This table holds calculated band gaps for 11 crystals that contain scandium. The method is LDA, and the program is FLEUR. The structures used here were relaxed with r2SCAN in advance. The column of mean atomic mass follows directly from each formula.

| crystal | mean atomic mass (u) | band gap (eV) |
|---|---|---|
| Sc2Al4FeGe2 (I4/mmm) | 44.33 | 0.00 |
| ScN (P6_3/mmc) | 29.48 | 0.33 |
| Y2ScIn5N8 (Pm) | 56.81 | 0.77 |
| Y2Sc2InN5 (C2/m) | 45.26 | 0.68 |
| ScH2 (fluorite) | 15.66 | 0.00 |
| ScAlCu2O4 (C2/m) | 32.88 | 2.00 |
| ScAuSi (P-6m2) | 90.00 | 0.00 |
| ScCu (CsCl type) | 54.25 | 0.00 |
| ScAlIn2N4 (C2/m) | 44.70 | 1.49 |
| Sc3AlInN5 (R3m) | 34.67 | 0.79 |
| Y3ScP4 (Pm-3m) | 54.45 | 0.00 |

For Y2Sc2InN5 and ScAlIn2N4, mean atomic mass is nearly equal (45.26 u against 44.70 u), while band gap differs clearly (0.68 eV against 1.49 eV). Here mean atomic mass says little about band gap.